Calculated formation energy and volume per atom for crystals of space group P2/m

Below are the calculated formation energy and volume per atom of 12 crystals of space group P2/m. The calculations used MACE-MPA-0 as implemented in MACE 0.3.16.

| crystal | formation energy (eV/atom) | volume per atom (Å³) |
|---|---|---|
| Sr4ZrHf2SnO12 | -3.2263 | 14.0 |
| SrCaLi8B4O12 | -2.5736 | 10.7 |
| Mg5CdO6 | -2.5063 | 10.4 |
| ZrHf2C3 | -0.9740 | 12.8 |
| RbMg4ScAs4 | -0.6546 | 24.2 |
| Al3Cu3AgPt5 | -0.6004 | 14.3 |
| La2Mn3Ir3Ge4 | -0.4913 | 17.7 |
| Cu7AgO4 | -0.4597 | 13.8 |
| InAg7O4 | -0.2329 | 19.0 |
| TaWMo2 | -0.0911 | 16.4 |
| MnFe3 | 0.0534 | 11.4 |
| Co2RhIr | 0.2378 | 13.4 |

In this table, volume per atom and formation energy show no clear relation to each other.